For 15 point defects in crystals that contain hafnium, the maximum shift of a host atom and defect formation energy given below were obtained from MACE-MPA-0+D3(BJ) calculations performed with MACE 0.3.16.

| crystal | crystal structure | defect | max. shift of a host atom (Å) | defect formation energy (eV) |
|---|---|---|---|---|
| Hf3TiO8 | I-42m | Hf vacancy (4-fold site), cell of 23 atoms | 0.34 | 16.605 |
| ZrHf3O8 | I-42m | Hf vacancy (site 2 of 2), cell of 47 atoms | 0.27 | 16.552 |
| HfO2 | P4_2/nmc | Hf interstitial, cell of 49 atoms | 0.26 | 14.243 |
| Hf2SiGeO8 | I-4m2 | O vacancy (next to 1 Si), cell of 35 atoms | 0.21 | 5.657 |
| HfSnO4 | Cmmm | O vacancy (next to 2 Hf and 1 Sn), +3% biaxial strain in the (001) plane, cell of 23 atoms | 0.75 | 5.206 |
| ZrHfSeS3 | P3m1 | S vacancy (site 1 of 3), cell of 23 atoms | 0.15 | 3.853 |
| ZrHf3Te2Se6 | Pm | Se vacancy (site 1 of 6), cell of 23 atoms | 0.17 | 3.442 |
| HfSe2 | CdI2 type | Se vacancy, −0.5% biaxial strain in the (0001) plane, cell of 26 atoms | 0.26 | 2.859 |
| HfNCl | Pmmn | Cl-on-N antisite, cell of 24 atoms | 0.40 | 0.700 |
| ZrHfSiGeO8 | I-4 | Zr-on-Hf antisite, cell of 48 atoms | 0.02 | 0.520 |
| Hf5SeS9 | P3m1 | Se-on-S antisite (site 9 of 9), cell of 45 atoms | 0.05 | 0.447 |
| ZrHf3Te3Se5 | Pm | Zr-on-Hf antisite (site 3 of 3), cell of 24 atoms | 0.03 | -0.077 |
| Zr3HfSe7S | P3m1 | Hf-on-Zr antisite (site 1 of 3), cell of 36 atoms | 0.03 | -0.129 |
| ZrHfO4 | P2_1 | Hf-on-Zr antisite, cell of 24 atoms | 0.03 | -0.636 |
| HfTiO4 | P2_1 | Hf-on-Ti antisite, cell of 24 atoms | 0.09 | -1.816 |

- The largest maximum shift of a host atom in the table is that of the O vacancy in HfSnO4, at 0.75 Å, whereas the Zr-on-Hf antisite in ZrHfSiGeO8, at 0.02 Å, has the smallest.
- The data suggest that the maximum shift of a host atom is generally larger in crystals whose defect formation energy is higher.
- Not all crystals follow this pattern. The defect formation energy is higher for the O vacancy in Hf2SiGeO8 (5.657 eV) than for the Cl-on-N antisite in HfNCl (0.700 eV), whereas the maximum shift of a host atom of the O vacancy in Hf2SiGeO8 (0.21 Å) is smaller than that of the Cl-on-N antisite in HfNCl (0.40 Å).
- Those 7 crystals that contain zirconium show a mean maximum shift of a host atom of 0.10 Å, whereas the others show 0.29 Å.